Here we have 17 point defects in crystals that contain oxygen, and for each one the table lists the maximum gap near the Fermi level, distance to the site's neighbours and change in volume per atom, all calculated with PBEsol in the unnamed plane-wave code.

```
crystal    crystal structure                      defect  max. gap near the Fermi level (eV)  mean distance to neighbours (Å)  change in volume (%)
HfTi3O8                   Cm                     12.5% N                                 0.8                            1.924                 1.544
MgAl2O4                 Cmcm   S-doped, cell of 70 atoms                                 3.7                            2.202                 2.456
LuVO4                 I4_1/a                    12.5% Se                                 1.2                            2.267                14.810
Ta2O5                   Pmmn                    6.25% Cr                                 0.9                            1.879                -1.022
Y2Si2O7               P2_1/m  Bi-doped, cell of 44 atoms                                 3.5                            2.103                 1.732
Sr2NbAlO6              Fm-3m   S-doped, cell of 40 atoms                                 2.5                            2.229                 3.689
MgZn4O5                 C2/m  Sn-doped, cell of 30 atoms                                 1.1                            2.325                 4.821
Mg2SiO4                P-3m1  Ga-doped, cell of 42 atoms                                 4.4                            1.855                 1.155
Zr3GeO8                 Cmmm  In-doped, cell of 48 atoms                                 2.3                            2.161                 0.345
ZnAlGaO4                Imma  Au-doped, cell of 28 atoms                                 1.3                            2.121                 3.031
Pt2Bi2O7               Fd-3m  Al-doped, cell of 44 atoms                                 0.7                            1.959                -1.344
CsIO3                    R3m   N-doped, cell of 45 atoms                                 2.1                            1.911                 0.150
LaGaO3                  R-3c  Ge-doped, cell of 30 atoms                                 2.6                            1.992                 1.650
BaGeB2O6                 R-3                    7.14% Al                                 4.1                            1.790                 0.990
SnO2                P4_2/mnm  Cl-doped, cell of 48 atoms                                 0.6                            2.439                 3.163
MgZnO2                  R-3m  Cl-doped, cell of 28 atoms                                 2.3                            2.420                 7.367
RbCOF3                P2_1/c   K-doped, cell of 48 atoms                                 6.3                            3.132                -1.283
```

Sorting these crystals by maximum gap near the Fermi level tells us nothing clear about their change in volume per atom. If we look down the maximum gap near the Fermi level column, K-doped RbCOF3 has the largest maximum gap near the Fermi level, 6.3 eV, while Cl-doped SnO2 has the smallest maximum gap near the Fermi level, 0.6 eV.